# Calculated distance to the site's neighbours and change in volume per atom for point defects in crystals that contain platinum

Calculations with PET-OMat-S in UPET 0.3.1 gave distance to the site's neighbours and change in volume per atom for 19 point defects in crystals that contain platinum, as tabulated below.

| crystal | crystal structure | defect | mean distance to neighbours (Å) | change in volume (%) |
|---|---|---|---|---|
| AgPt3 | Cu3Au type | Sn-doped, cell of 32 atoms | 2.84 | 0.5 |
| PtS | P4_2/mmc | N-doped, cell of 32 atoms | 2.14 | -2.5 |
| CoPtSiGe | Pm | 12.5% Ga | 2.63 | 0.7 |
| Fe2PtRu | P4/mmm | Ag-doped, cell of 32 atoms | 2.73 | 1.1 |
| FeCoNiPt | Pmmm | 25% Al | 2.64 | 1.5 |
| TiPt8 | I4/mmm | 6.25% Ni | 2.77 | -1.4 |
| FePt3 | P4/mmm | Co-doped, cell of 32 atoms | 2.71 | -1.0 |
| AlPt | P2_13 | 6.25% Mn | 2.65 | -0.3 |
| Ni3Pt4 | Cm | 8.33% Ag | 2.74 | 1.7 |
| AuPt3 | Cmmm | 4.17% Ag | 2.85 | 0.4 |
| Fe4CoNiPt2 | Cm | 25% Ag | 2.69 | 0.8 |
| Ni7Pt | C2/m | 14.3% Pd | 2.59 | 5.1 |
| PtTe | R-3m | Br-doped, +1% biaxial strain in the (0001) plane, cell of 28 atoms | 2.66 | 0.6 |
| HfPtSi | Pnma | 12.5% Au | 2.56 | 0.7 |
| FeNi3Pt2 | P4/mmm | 25% Ag | 2.69 | 0.9 |
| PtBi2 | P31m | Pd-doped, cell of 27 atoms | 2.90 | -0.4 |
| AlCuPt2 | P4/mmm | 12.5% Si | 2.70 | -0.2 |
| PtIrSi2 | P2_1/m | 6.25% Ga | 2.58 | 0.5 |
| Ni2Pt2SiGe3 | Pm | Zn-doped, cell of 32 atoms | 2.66 | 0.1 |

No clear link between distance to the site's neighbours and change in volume per atom appears in these data. For Ni7Pt with 14.3% Pd and PtIrSi2 with 6.25% Ga, distance to the site's neighbours is nearly equal at 2.59 Å and 2.58 Å, while change in volume per atom differs clearly, 5.1 % against 0.5 %.